The table below lists 12 crystals of space group Imm2 with their formation energy and band gap. All of these values come from PBEsol calculations run in Quantum ESPRESSO 7.5.

```
crystal      formation energy (eV/atom)  band gap (eV)
Zn2HgS3                          -0.601           0.90
Zn2HgSeS2                        -0.563           0.51
Hf3Si3N8                         -1.227           1.45
Mg3Se2S                          -1.277           2.61
GaIn4As2P3                       -0.214           0.17
NaLaZr2O6                        -3.259           3.78
In2BSb3                           0.205           0.00
BaAl2In2                         -0.306           0.00
Al2Ga2InSb5                      -0.102           0.28
Cu2GeSe3                         -0.225           0.00
Zn2BeSe2S                        -0.746           2.01
HfTiRuN3                         -1.169           0.00
```

The formation energy spans from -3.259 eV/atom for NaLaZr2O6 up to 0.205 eV/atom for In2BSb3. In general, a larger band gap comes with a lower formation energy in this table, with some exceptions.

Not every pair fits. For Al2Ga2InSb5 the band gap is 0.28 eV and for HfTiRuN3 it is 0.00 eV, so Al2Ga2InSb5 is ahead there. Its formation energy, however, is higher: -0.102 eV/atom for Al2Ga2InSb5, -1.169 eV/atom for HfTiRuN3. Group the crystals into those that contain indium, 4 of them, and the others. The mean formation energy is -0.104 eV/atom for the first group and -1.133 eV/atom for the second.